## Calculated band gaps of crystals that contain germanium

For this exercise, the band gaps of 10 crystals that contain germanium were calculated with LDA, using FLEUR, and collected in the table below. Before these calculations, the crystal structures had been relaxed with rVV10. The mean atomic mass in the table was not a result of the calculations but followed directly from the formula.

```json
[
  {"crystal": "Ga4GeTe7", "structure": "P-3m1", "band gap (eV)": 0.0, "mean atomic mass (u)": 104},
  {"crystal": "GeBi2Sb2Te7", "structure": "P3m1", "band gap (eV)": 0.2, "mean atomic mass (u)": 136},
  {"crystal": "GeBi4Te7", "structure": "P-3m1", "band gap (eV)": 0.4, "mean atomic mass (u)": 150},
  {"crystal": "ScGeSnSbSe5", "structure": "P3m1", "band gap (eV)": 0.5, "mean atomic mass (u)": 84},
  {"crystal": "GeTe", "structure": "rock salt", "band gap (eV)": 0.5, "mean atomic mass (u)": 100},
  {"crystal": "GeSnSe2", "structure": "P2_1/m", "band gap (eV)": 0.6, "mean atomic mass (u)": 87},
  {"crystal": "GeSnSe2", "structure": "Pmc2_1", "band gap (eV)": 0.6, "mean atomic mass (u)": 87},
  {"crystal": "GeSe", "structure": "wurtzite", "band gap (eV)": 0.9, "mean atomic mass (u)": 76},
  {"crystal": "GeSnS2", "structure": "Pmc2_1", "band gap (eV)": 1.0, "mean atomic mass (u)": 64},
  {"crystal": "GeSnO4", "structure": "P-3m1", "band gap (eV)": 1.3, "mean atomic mass (u)": 43}
]
```

The band gap was largest for GeSnO4 and smallest for Ga4GeTe7, with values of 1.3 eV and 0.0 eV. When the crystals were compared by mean atomic mass and by band gap, a higher mean atomic mass was mostly matched by a smaller band gap. For GeBi4Te7 compared with Ga4GeTe7, the tendency was reversed. The mean atomic mass was 150 u against 104 u, while the band gap was 0.4 eV against 0.0 eV, so GeBi4Te7 had the higher mean atomic mass and still the larger band gap.